Collected below are the change in volume per atom and distance to the site's neighbours of 13 phosphorus-doped crystals that contain carbon, obtained from MACE-MPA-0 calculations carried out with MACE 0.3.16.

```
crystal	crystal structure	defect	change in volume (%)	mean distance to neighbours (Å)
FeAg3C6N6	P-31m	P-doped, cell of 32 atoms	2.7	1.498
MnCN2	R-3m	P-doped, cell of 32 atoms	2.8	1.655
GeC7	P-43m	P-doped, cell of 64 atoms	-0.8	1.697
BC2N	P222_1	P-doped, −0.8% biaxial strain in the (010) plane, cell of 32 atoms	2.6	1.762
TiSi4C5	Cm	P-doped, cell of 30 atoms	-1.1	1.834
SiC	P3m1	P-doped, cell of 40 atoms	-0.4	1.849
Si7C	P-43m	P-doped, cell of 32 atoms	-0.4	1.989
VC	rock salt	P-doped, cell of 32 atoms	2.7	2.248
Hf2TiCN2	P3m1	P-doped, cell of 24 atoms	3.0	2.374
ZrNb3C4	R-3m	P-doped, cell of 32 atoms	2.2	2.416
Zr2HfCN2	P-3m1	P-doped, cell of 24 atoms	2.9	2.449
Zr4Al2CN	P-3m1	P-doped, cell of 32 atoms	2.1	2.456
Nb2AsC	P6_3/mmc	P-doped, cell of 32 atoms	-0.8	2.657
```

At the upper end of the distance to the site's neighbours values stands P-doped Nb2AsC with 2.657 Å. The lower end is held by P-doped FeAg3C6N6, with 1.498 Å. In this set, knowing the change in volume per atom of a crystal says little about its distance to the site's neighbours. Of the crystals listed, 3 contain zirconium. Their mean distance to the site's neighbours is 2.440 Å, against 1.956 Å for the remainder.